Below are 14 crystals that contain silicon with their mean nearest-neighbour distance, elastic constant C44, Debye temperature and elastic constant C11, all computed with PET-MAD-S 1.6+D3(BJ) using UPET.

```
crystal              mean nearest-neighbour distance (Å)  C44 (GPa)  elastic Debye temperature (K)  C11 (GPa)
SiSe2 (I-42d)                                      2.285      34.76                         244.42      52.38
Zr3Si3N8 (P-6)                                     1.827      36.55                         425.04     141.16
ZrSiSe (P4/nmm)                                    2.681      87.92                         414.61     201.97
Si3Sn3N8 (P-6)                                     1.814      58.89                         515.91     209.99
Ti2PdPtSiGe (P-4m2)                                2.526      80.68                         364.89     256.44
Ti2Pt2SiGe (P-4m2)                                 2.539      85.61                         349.80     275.56
ZrSiC2 (R3m)                                       1.967      26.64                         515.88     277.60
ZnSiN2 (R3m)                                       1.771      83.02                         688.49     355.13
Si4GePbN8 (F-43m)                                  1.890     226.21                         777.22     372.69
SiGe5N8 (F-43m)                                    1.871     248.88                         852.68     430.78
TiSi4C5 (R3m)                                      1.890      94.60                         946.75     431.23
TiSi4GeN8 (F-43m)                                  1.875     229.63                         992.89     433.45
Si3N4 (Fd-3m)                                      1.796     336.39                        1304.12     538.54
SiGe5N8 (R-3m)                                     1.894     161.48                         842.58     543.67
```

- Crystals with a higher elastic constant C11 tend to have a higher Debye temperature.
- An exception: Ti2Pt2SiGe has a higher elastic constant C11 than Zr3Si3N8 (275.56 GPa against 141.16 GPa), yet its Debye temperature is lower (349.80 K against 425.04 K).
- A further exception is SiGe5N8 (R-3m) compared with TiSi4C5. The elastic constant C11 of SiGe5N8 (R-3m) (543.67 GPa) is higher than that of TiSi4C5 (431.23 GPa), but its Debye temperature (842.58 K) is lower than that of TiSi4C5 (946.75 K).
- Crystals that contain nitrogen (8 in the table) average 799.87 K in Debye temperature, while the others average 472.73 K.
- Close in elastic constant C11 (538.54 GPa, 543.67 GPa), Si3N4 and SiGe5N8 (R-3m) are clearly apart in Debye temperature (1304.12 K, 842.58 K).

Calculations of this kind do not show whether all of these crystals can be made. Some exist only on paper.